## Calculation results for point defects in crystals that contain indium, distance to the site's neighbours and change in volume per atom

The table covers 7 point defects in crystals that contain indium. Its columns give the distance to the site's neighbours and change in volume per atom. Every value comes from a calculation with PET-MAD-S 1.6 in UPET.

```
crystal     crystal structure                      defect  mean distance to neighbours (Å)  change in volume (%)
Li5In4                  P-3m1  Pb-doped, cell of 36 atoms                             3.18                   1.0
In3Au2Sn                  R3m  Bi-doped, cell of 24 atoms                             2.96                   1.4
GaIn2Sb3                 Imm2  Te-doped, cell of 30 atoms                             2.88                   0.8
GaInBiAs                 Pmm2                    12.5% Sn                             2.78                   0.6
InP                  wurtzite  Se-doped, cell of 36 atoms                             2.73                   0.9
Sc2AlIn3N6               P3m1                    11.1% Hg                             2.43                   0.8
In4Sb3As                P-43m   N-doped, cell of 32 atoms                             2.25                  -3.5
```

The change in volume per atom ranges from -3.5 % for N-doped In4Sb3As to 1.4 % for Bi-doped In3Au2Sn. In most pairs of crystals, the one with the larger distance to the site's neighbours also has the larger change in volume per atom. Check Te-doped GaIn2Sb3 and Se-doped InP for yourself. Te-doped GaIn2Sb3 has the larger distance to the site's neighbours (2.88 Å, against 2.73 Å for Se-doped InP), yet its change in volume per atom (0.8 %) is smaller than that of Se-doped InP (0.9 %).